Calculations with PBE in CP2K give the density of states near the Fermi level and work function of 13 films that contain niobium, collected in the table below. These values rest on structures that had already been relaxed with a different method, PBEsol.

```
crystal         crystal structure                     film  DOS within 0.2 eV of the Fermi level (states/eV per atom)  work function (eV)
Nb3V(100)                    Pmma                    4.8 Å                                                        0.9                3.78
TiTaNbC3(110)                I4mm                    8.8 Å                                                        0.2                3.78
TiNbGe2(010)                 Cmmm                    4.7 Å                                                        0.7                3.89
Nb5Cd9Ag6(111)                  –  12 Å, Ag at the surface                                                        0.8                4.16
Ta2NbC3(001)                 Immm                   18.9 Å                                                        0.4                4.23
Nb2AsP(010)                  Imm2                    8.5 Å                                                        0.7                4.55
TiTa3Nb2(010)                   –  14 Å, Ti at the surface                                                        1.5                4.62
NbWMo2(010)                  Cmmm                    4.5 Å                                                        0.9                4.66
Nb6AsP5(010)                 Imm2                   10.1 Å                                                        0.5                4.67
NbW(010)                     Cmme                    4.5 Å                                                        1.2                4.68
Ta2NbN3(10-10)              P-62m                    9.0 Å                                                        0.5                4.73
TaNb3(110)                  Fm-3m                    9.3 Å                                                        1.2                4.74
TaNbSe8(100)                 P422                   17.7 Å                                                        0.3                5.32
```

With a work function of 4.73 eV against 4.74 eV, Ta2NbN3(10-10) and TaNb3(110) are close in that respect. Their densities of states near the Fermi level are not, at 0.5 states/eV per atom and 1.2 states/eV per atom. As for work function and density of states near the Fermi level, the table gives no sign that one tracks the other. For work function, the 3 crystals that contain titanium average 4.10 eV, against 4.55 eV for the others.